Calculated maximum atomic spin moment, maximum gap near the Fermi level and defect formation energy of point defects in crystals that contain oxygen

This table holds 8 point defects in crystals that contain oxygen. For each one it gives the maximum atomic spin moment, maximum gap near the Fermi level and defect formation energy, as calculated with PBE in Quantum ESPRESSO.

| crystal | crystal structure | defect | max. spin moment of an atom (μB) | max. gap near the Fermi level (eV) | defect formation energy (eV) |
|---|---|---|---|---|---|
| K2TaNbO6 | P4/mmm | K vacancy, cell of 29 atoms | 0.07 | 1.82 | 4.17 |
| YTaO4 | P2/c | Li interstitial, cell of 25 atoms | 0.14 | 4.19 | 1.00 |
| MgZnO2 | Pmn2_1 | Mg vacancy, +0.8% biaxial strain in the (001) plane, cell of 31 atoms | 0.32 | 1.99 | 8.08 |
| BaTiO3 | R3m | Ti vacancy, −1.6% biaxial strain in the (0001) plane, cell of 34 atoms | 0.39 | 2.30 | 13.68 |
| BaZrO3 | Cmmm | Zr vacancy, +0.8% biaxial strain in the (110) plane, cell of 29 atoms | 0.42 | 3.34 | 16.03 |
| MgGaInO4 | R3m | Ga vacancy, cell of 27 atoms | 0.58 | 1.61 | 8.56 |
| GaBO3 | R-3c | B vacancy, cell of 39 atoms | 0.76 | 2.72 | 10.27 |
| NaHO | P2_1/m | O interstitial, cell of 25 atoms | 0.90 | 2.63 | 2.06 |

The Li interstitial in YTaO4 has the largest maximum gap near the Fermi level in the table, 4.19 eV. The Ga vacancy in MgGaInO4 has the smallest, 1.61 eV. For these crystals, the maximum gap near the Fermi level and the maximum atomic spin moment do not seem to be related.